## Calculated band gap, ionisation energy and electron affinity of films that contain lithium

Listed here are 6 films that contain lithium together with their band gap, ionisation energy and electron affinity, which were computed with PBE using CP2K 2026.2. The calculations start from structures that had already been relaxed with LDA.

| crystal | crystal structure | film | band gap (eV) | ionisation energy (eV) | electron affinity (eV) |
|---|---|---|---|---|---|
| LiNbO3(11-20) | R3c | 5.1 Å | 3.6 | 6.76 | 3.180 |
| Li3AlGa2O6(100) | C2/m | 12.9 Å | 2.2 | 5.25 | 3.018 |
| CsLiGeCl6(111) | – | 11 Å, Li at the surface | 1.9 | 7.71 | 5.767 |
| LiGaO2(11-20) | R-3m | 5.8 Å | 2.7 | 5.97 | 3.316 |
| LiSbSe2(010) | Cm | 5.6 Å | 0.2 | 4.80 | 4.565 |
| Li5Br2Cl3(11-20) | R-3m | 5.4 Å | 4.2 | 6.14 | 1.916 |

- The band gap ranges from 0.2 eV for LiSbSe2(010) up to 4.2 eV for Li5Br2Cl3(11-20).
- In general, a larger band gap goes along with a smaller electron affinity in this set.
- LiNbO3(11-20) and Li3AlGa2O6(100) go against this: LiNbO3(11-20) has the larger band gap of the two (3.6 eV against 2.2 eV), yet its electron affinity is larger (3.180 eV against 3.018 eV).